I ran PBE0@PBE calculations in GPAW 26.7.0 for 9 crystals that contain tellurium, and the table below gives the band gaps that came out of them. The crystal structures themselves had been relaxed beforehand with PBEsol. The mean atomic mass follows from the formula of each crystal and is not one of the calculated results.

| crystal | structure | mean atomic mass (u) | band gap (eV) |
|---|---|---|---|
| BiSbTe2S | Pm | 124 | 1.10 |
| RbInTe2 | I4/mcm | 114 | 2.45 |
| ZnCdTe2 | R3m | 108 | 2.25 |
| Zn3CdTe4 | P3m1 | 102 | 2.51 |
| ZnCdTeSe | R3m | 96 | 2.25 |
| MgZnCd2TeSe3 | P1 | 85 | 2.65 |
| BeCdTeSe | P3m1 | 82 | 2.81 |
| Be2TeS | P-4m2 | 44 | 2.98 |
| Li4TeO5 | P-1 | 24 | 5.40 |

The band gap and the mean atomic mass broadly run against each other here, so that a larger band gap usually comes with a lower mean atomic mass. Not every pair fits, though. RbInTe2 has a band gap of 2.45 eV and ZnCdTeSe one of 2.25 eV, so RbInTe2 is the one with the larger band gap, and still its mean atomic mass of 114 u is higher than the 96 u of ZnCdTeSe. The band gap ranges from 1.10 eV for BiSbTe2S up to 5.40 eV for Li4TeO5. These calculations do not settle whether each of these crystals can be made, and some of them exist only on paper.